## Crystals that contain niobium: density of states at the Fermi level, formation energy and density

This table covers 6 crystals that contain niobium. For each crystal it gives the density of states at the Fermi level, formation energy and density. The values come from calculations with PBE in the unnamed code. Measured volumes are usually slightly smaller than those from PBE. This makes the calculated densities slightly too low.

```
crystal             DOS at the Fermi level (states/eV per atom)  formation energy (eV/atom)  density (g/cm³)
Sr2ZrNbO6 (P4/mmm)                                          0.3                       -3.01             5.42
NbSbSe4 (Cmmm)                                              0.3                       -0.31             5.34
Nb2S5 (Cmmm)                                                0.7                       -0.61             3.31
Zr3NbC4 (Pm-3m)                                             0.2                       -0.85             6.86
BaCaNb2O6 (P4/mmm)                                          0.3                       -2.78             5.65
ZrNb2 (Fmmm)                                                1.6                        0.07             7.82
```

Compare the formation energy with the density. No clear pattern appears. No crystal in the table has a density above that of ZrNb2, which is 7.82 g/cm³. No crystal has one below that of Nb2S5, which is 3.31 g/cm³. Group the crystals by whether they contain zirconium. There are 3 that do, with a mean density of 6.70 g/cm³. The others have a mean density of 4.77 g/cm³.